For 12 crystals of space group R3m, the elastic constant C33 and elastic constant C44 were calculated with PET-OMat-S using UPET. The results are collected in the following table.

```
crystal      C33 (GPa)  C44 (GPa)
K4BeAsP           41.5        4.7
InAu2BiSb2        57.7        4.2
Cu3Ag2BrCl4       73.3        7.8
MgGeAsP          104.6       21.0
MgZn3CdS5        115.0       22.1
Al2Ga2SbAs3      121.3       31.8
Al8SbAs2P5       148.0       36.5
AlBSb2           150.1       35.4
Ti2AlCo          215.7       38.1
YGaIn3N5         218.3       26.0
Hf2CoNiSi2       241.9       80.9
GaAlN2           394.9       98.6
```

Among the entries, GaAlN2 has the highest elastic constant C44, at 98.6 GPa, and InAu2BiSb2 has the lowest elastic constant C44, at 4.2 GPa. In general, the elastic constant C33 is higher where the elastic constant C44 is higher. A counterexample is provided by Al8SbAs2P5 and YGaIn3N5. The former has the higher elastic constant C44, 36.5 GPa as opposed to 26.0 GPa, but the lower elastic constant C33, 148.0 GPa as opposed to 218.3 GPa.